Crystals of three elements: elastic constant C33 and electron–phonon coupling constant

This table contains 12 crystals of three elements. Their elastic constant C33 and electron–phonon coupling constant were computed with PBEsol in the unnamed code.

```json
[
  {"crystal": "Ir3Ru3W2", "structure": "P-6m2", "C33 (GPa)": 744, "electron–phonon coupling λ": 0.234},
  {"crystal": "HfTa3C4", "structure": "I4/mmm", "C33 (GPa)": 716, "electron–phonon coupling λ": 0.648},
  {"crystal": "Ta2NbN3", "structure": "P-6", "C33 (GPa)": 683, "electron–phonon coupling λ": 0.117},
  {"crystal": "Ti3MoC4", "structure": "I4/mmm", "C33 (GPa)": 634, "electron–phonon coupling λ": 0.588},
  {"crystal": "Hf4CN3", "structure": "I4/mmm", "C33 (GPa)": 591, "electron–phonon coupling λ": 0.537},
  {"crystal": "ZrMo3N4", "structure": "P-6m2", "C33 (GPa)": 545, "electron–phonon coupling λ": 0.902},
  {"crystal": "Nb2SiC", "structure": "P-6m2", "C33 (GPa)": 451, "electron–phonon coupling λ": 0.437},
  {"crystal": "ZrMoN", "structure": "P3m1", "C33 (GPa)": 408, "electron–phonon coupling λ": 0.353},
  {"crystal": "Hf4CN2", "structure": "I4/mmm", "C33 (GPa)": 395, "electron–phonon coupling λ": 0.623},
  {"crystal": "V2SnC", "structure": "P6_3/mmc", "C33 (GPa)": 272, "electron–phonon coupling λ": 0.577},
  {"crystal": "Ag2AuPd", "structure": "P-6m2", "C33 (GPa)": 244, "electron–phonon coupling λ": 0.136},
  {"crystal": "Al2CuAg", "structure": "P3m1", "C33 (GPa)": 199, "electron–phonon coupling λ": 0.430}
]
```

The elastic constant C33 and the electron–phonon coupling constant vary largely independently of each other in the table. Values of electron–phonon coupling constant extend from 0.117, calculated for Ta2NbN3, up to 0.902, calculated for ZrMo3N4. Crystals that contain carbon, 6 in number, average 0.568 in electron–phonon coupling constant, while the remaining crystals average 0.362.